# Crystals that contain yttrium and their mean nearest-neighbour distance, maximum zone-centre phonon frequency without LO shift and band gap

The table lists the mean nearest-neighbour distance, maximum zone-centre phonon frequency without LO shift and band gap of 11 crystals that contain yttrium, calculated with LDA in the unnamed code.

```
crystal,structure,mean nearest-neighbour distance (Å),"max. phonon at Γ, no LO shift (cm⁻¹)",band gap (eV)
YNbSiGeO8,I-4m2,1.7525,1045,3.02
YTaO4,P2/c,1.9619,815,4.01
YNbCd2O6,Fm-3m,2.1517,914,0.00
YSc2Ga2N5,Imm2,2.1529,683,0.72
Y2O3,R-3c,2.2067,592,4.40
Y3GaInN5,R3m,2.3133,593,1.18
YNbSiGeSe8,I-4m2,2.3817,478,0.00
YBiTeO2,I4mm,2.4610,477,0.91
YIr2Si2,I4/mmm,2.5146,506,0.00
YGe,Cmcm,2.7701,216,0.00
NaYAsBr,R3m,2.8405,211,1.89
```

- The mean nearest-neighbour distance mostly decreases as the maximum zone-centre phonon frequency without LO shift increases, so a higher maximum zone-centre phonon frequency without LO shift usually means a smaller mean nearest-neighbour distance.
- A departure from this pattern appears for YNbCd2O6 and YTaO4. The maximum zone-centre phonon frequency without LO shift is higher for YNbCd2O6 (914 cm⁻¹) than for YTaO4 (815 cm⁻¹), yet the mean nearest-neighbour distance is larger for YNbCd2O6 (2.1517 Å) than for YTaO4 (1.9619 Å).
- Across the table, the mean nearest-neighbour distance spans from 1.7525 Å for YNbSiGeO8 up to 2.8405 Å for NaYAsBr.

Calculated band gaps at the LDA level are usually smaller than measured band gaps.